Calculated density and formation energy of crystals that contain sulfur

So far I have finished 7 crystals that contain sulfur. The table shows their density and formation energy, all calculated with SevenNet-0 in SevenNet. These results do not establish that all of the crystals can be made. Some of them exist so far only on paper.

```
crystal           density (g/cm³)  formation energy (eV/atom)
AuS (wurtzite)               8.26                        0.07
CsTaS3 (P6_3mc)              4.56                       -1.15
GaInS2 (I222)                4.31                       -0.45
SrAgSBr (P4/nmm)             4.79                       -1.26
Mg6TeSeS4 (P3m1)             2.62                       -1.27
WS2 (Fd-3m)                  7.85                       -0.66
Th4SeS3O4 (I4mm)             8.80                       -3.03
```

Knowing the density of a crystal here tells me little about its formation energy. The density ranges from 2.62 g/cm³ for Mg6TeSeS4 to 8.80 g/cm³ for Th4SeS3O4.